Here are 6 films that contain cobalt, each with its net spin moment per atom and work function. The numbers come from calculations with optB88-vdW, run in VASP 6.6.1. Before these calculations, the structures had already been relaxed with PBEsol.

```
crystal         crystal structure                     film  net moment per atom (μB)  work function (eV)
Co5Mo4Si6(110)                  –   9 Å, Mo at the surface                      0.03                 5.3
Co2Cu5(0001)                    –  14 Å, Co at the surface                      0.47                 5.5
FeCo(010)                       –  10 Å, Fe at the surface                      2.15                 5.2
Fe3Co5Ru2(010)                  –  10 Å, Ru at the surface                      1.79                 5.3
TiCo(110)               CsCl type                   12.5 Å                      0.16                 4.5
MnBe2Co(110)              Heusler                    3.7 Å                      0.98                 4.8
```

The net spin moment per atom spans a range from 0.03 μB for Co5Mo4Si6(110) to 2.15 μB for FeCo(010). In this table, the net spin moment per atom and the work function show no clear relation.